Crystals that contain cadmium: density and volume per atom

Listed are 17 crystals that contain cadmium together with their density and volume per atom. The values were calculated in SevenNet with SevenNet-l3i5. The column giving the mean atomic mass follows from the formula and therefore carries no computational uncertainty.

| crystal | density (g/cm³) | mean atomic mass (u) | volume per atom (Å³) |
|---|---|---|---|
| CsCdBr3 (cubic perovskite) | 4.521 | 97 | 35.6 |
| Cd4Te3Se (Cm) | 5.428 | 114 | 34.9 |
| Cd4PbTe5 (C2/m) | 7.165 | 129 | 30.0 |
| Cd3SeS2 (P3m1) | 4.849 | 80 | 27.4 |
| Cd3HgS4 (Cm) | 5.223 | 83 | 26.5 |
| Ca2CdGe (Fmmm) | 4.247 | 66 | 25.9 |
| CdCu2SnSe4 (I-42m) | 5.514 | 84 | 25.4 |
| CdCu2SnS4 (I-42m) | 4.637 | 61 | 21.8 |
| Hf4CdPd (C2/m) | 12.437 | 155 | 20.8 |
| MgCdS2 (P4/mmm) | 4.247 | 50 | 19.6 |
| CdAg2Ge (Heusler) | 8.536 | 100 | 19.5 |
| Cd3Sn3B2C2 (P-6m2) | 6.730 | 74 | 18.2 |
| MgCd4O5 (Cm) | 5.736 | 55 | 16.0 |
| ZnCdO2 (Cmmm) | 5.688 | 52 | 15.3 |
| CdCo3O4 (P3m1) | 5.551 | 44 | 13.2 |
| Mg3CdO4 (Pm-3m) | 4.706 | 31 | 11.0 |
| Mg4CdO5 (R-3m) | 4.620 | 29 | 10.4 |

Of all entries, the volume per atom is largest for CsCdBr3 and smallest for Mg4CdO5, the values being 35.6 Å³ and 10.4 Å³ respectively. The mean atomic mass and the volume per atom tend to increase together: where the mean atomic mass is higher, the volume per atom is mostly larger too. One departure from this pattern concerns Hf4CdPd and Cd3SeS2. The mean atomic mass of Hf4CdPd is higher (155 u against 80 u), while its volume per atom is smaller (20.8 Å³ against 27.4 Å³). CdAg2Ge and Ca2CdGe likewise depart from the tendency: CdAg2Ge has the higher mean atomic mass (100 u against 66 u), but its volume per atom of 19.5 Å³ is smaller than that of Ca2CdGe, which is 25.9 Å³.